We calculated the ionisation energy, band gap and electron affinity of 8 films that contain carbon using LDA as implemented in Quantum ESPRESSO, and the results are collected in the following table. Prior to these calculations, all structures were relaxed with r2SCAN.

| crystal | crystal structure | film | ionisation energy (eV) | band gap (eV) | electron affinity (eV) |
|---|---|---|---|---|---|
| CsCN(010) | Amm2 | 17.2 Å | 5.928 | 4.09 | 1.836 |
| CsCSN(100) | Pnma | 15.9 Å | 5.729 | 4.04 | 1.691 |
| LiHC2O2(010) | P-1 | 14.1 Å | 6.544 | 2.94 | 3.607 |
| SiC(10-10) | P6_3mc | 10.7 Å, H-capped | 5.134 | 2.51 | 2.626 |
| Al2CO(11-20) | P-6m2 | 8.6 Å | 5.349 | 2.27 | 3.080 |
| SnC(110) | zinc blende | 8.9 Å, H-capped | 4.665 | 1.75 | 2.917 |
| K2PtC2(11-20) | P-3m1 | 10.2 Å | 2.607 | 0.61 | 1.997 |
| Si6GeC(11-20) | R3m | 3.7 Å | 5.172 | 0.55 | 4.620 |

The band gap ranges from 0.55 eV for Si6GeC(11-20) to 4.09 eV for CsCN(010). In general, a larger band gap goes along with a higher ionisation energy in this set. Not all pairs follow the trend. For SnC(110), the band gap is larger than for Si6GeC(11-20) (1.75 eV against 0.55 eV), while the ionisation energy of SnC(110) (4.665 eV) is lower than that of Si6GeC(11-20) (5.172 eV).